**The band gap and minimum optical phonon frequency of crystals of space group P3m1**

Below, the band gap and minimum optical phonon frequency of 6 crystals of space group P3m1 are shown. These values were obtained from r2SCAN+rVV10 calculations in the unnamed code.

| crystal | band gap (eV) | min. optical phonon at Γ (cm⁻¹) |
|---|---|---|
| Cd2AsBr | 0.0 | 27.2 |
| Ti2TeSe2S | 0.0 | 27.7 |
| Zr2SeS3 | 0.9 | 28.0 |
| YGaP2 | 1.1 | 43.2 |
| AlInBN3 | 1.4 | 100.4 |
| SiPbC2 | 0.9 | 141.9 |

The minimum optical phonon frequency is almost equal for Ti2TeSe2S (27.7 cm⁻¹) and Zr2SeS3 (28.0 cm⁻¹). The band gap, however, is 0.0 eV for Ti2TeSe2S and 0.9 eV for Zr2SeS3. Crystals with a higher minimum optical phonon frequency mostly have a larger band gap as well. This is a tendency, not a strict rule. One exception is SiPbC2 compared with YGaP2: SiPbC2 has the higher minimum optical phonon frequency of the two (141.9 cm⁻¹ against 43.2 cm⁻¹), yet its band gap is smaller (0.9 eV against 1.1 eV).